Below are 8 crystals of four elements with their effective electron mass and minimum direct gap. The values come from calculations with PBE+D3(BJ), run in GPAW. All calculations start from structures relaxed with LDA.

```
crystal              electron mass (mₑ)  minimum direct gap (eV)
NaLaSn2O6 (Pmm2)                    0.2                     2.53
LiLaSn2O6 (Pmm2)                    0.2                     2.38
KLaSn2O6 (P4/mmm)                   0.2                     2.44
Mg4TeSe2S (Amm2)                    0.2                     1.86
Cs2LiBiCl6 (P4/mmm)                 0.2                     1.35
Rb2LiBiCl6 (P4/mmm)                 0.2                     1.42
Zn4TeSe2S (Amm2)                    0.1                     0.77
ZnCdHgS3 (Imm2)                     0.1                     0.79
```

The minimum direct gap is largest for NaLaSn2O6 (2.53 eV) and smallest for Zn4TeSe2S (0.77 eV). Where the minimum direct gap is larger, the effective electron mass is mostly larger as well. Averaged over the 3 crystals that contain lanthanum, the minimum direct gap is 2.45 eV. For the others it is 1.24 eV.